Listed here are 11 point defects in crystals that contain titanium with their maximum atomic spin moment and gap between filled and empty levels. These are calculated values, obtained with HSE06 in VASP 6.6.1, not measurements. All structures were first relaxed with PBE. Only then were the listed properties calculated, with a different method.

| crystal | crystal structure | defect | max. spin moment of an atom (μB) | gap between filled and empty levels (eV) |
|---|---|---|---|---|
| Mg2TiGeO6 | R3 | Mg-on-Ti antisite, cell of 40 atoms | 0.28 | 0.0 |
| TiO2 | C2 | 25% Al | 0.44 | 1.8 |
| ZrTiPb2O6 | P4mm | 16.7% P | 0.32 | 0.0 |
| ZrHf2TiO8 | P-42m | Hf vacancy, cell of 23 atoms | 0.38 | 0.2 |
| BaTiO3 | Amm2 | Fe-doped, cell of 30 atoms | 3.48 | 1.6 |
| Ba2SrTi3O9 | Pm | 11.1% N | 0.56 | 0.5 |
| SrTi3Pb2O9 | P4mm | 16.7% V | 0.97 | 1.5 |
| Hf2TiVO8 | P2/m | V-on-Hf antisite, cell of 24 atoms | 1.03 | 2.6 |
| TiSiC2 | P6_3mc | C vacancy (next to 1 Si and 3 Ti), cell of 31 atoms | 0.47 | 0.0 |
| Ba2ZrTiO6 | Fm-3m | 8.33% N | 0.55 | 0.9 |
| TiSnPb2O6 | I4mm | 16.7% F | 0.34 | 1.3 |

The largest maximum atomic spin moment in the table belongs to Fe-doped BaTiO3 (3.48 μB). The smallest maximum atomic spin moment belongs to the Mg-on-Ti antisite in Mg2TiGeO6 (0.28 μB). The maximum atomic spin moment and the gap between filled and empty levels tend to go together here. Where the maximum atomic spin moment is larger, the gap between filled and empty levels is mostly larger as well. Compare Ba2SrTi3O9 with 11.1% N with TiO2 with 25% Al: the maximum atomic spin moment of Ba2SrTi3O9 with 11.1% N is larger (0.56 μB against 0.44 μB), while its gap between filled and empty levels is smaller (0.5 eV against 1.8 eV). This runs against the tendency. Of the crystals listed, 3 contain barium. Their mean maximum atomic spin moment is 1.53 μB, while that of the others is 0.53 μB.